Summary of gap between filled and empty levels and substitution energy for selenium-doped crystals

Calculated values of gap between filled and empty levels and substitution energy are given below for 10 selenium-doped crystals. All were obtained with PBE+D3(BJ) in VASP.

```
crystal    crystal structure                                                                defect  gap between filled and empty levels (eV)  substitution energy (eV)
Sb2Te2S                 P3m1                                            Se-doped, cell of 45 atoms                                      0.00                       0.0
SiPCl                     Cc                                            Se-doped, cell of 30 atoms                                      0.00                       0.9
YIO                   P4/nmm                                            Se-doped, cell of 24 atoms                                      0.00                       2.2
Te                    P3_121                                            Se-doped, cell of 27 atoms                                      0.04                       0.0
MoSnS4                 P-6m2                                            Se-doped, cell of 24 atoms                                      0.07                       0.3
BiSb2Te3                P3m1                                            Se-doped, cell of 36 atoms                                      0.17                      −0.1
BiSb3Te5S                R3m                                            Se-doped, cell of 40 atoms                                      0.30                      −0.2
MgBr2              CdI2 type  Se-doped, −0.5% biaxial strain in the (0001) plane, cell of 27 atoms                                      0.45                       2.8
ZrSnS4                 P-3m1                                            Se-doped, cell of 36 atoms                                      0.81                       0.3
HfSnS4                  P3m1                                            Se-doped, cell of 24 atoms                                      1.01                       0.3
```

No consistent tendency linking the gap between filled and empty levels to the substitution energy is observed in the table.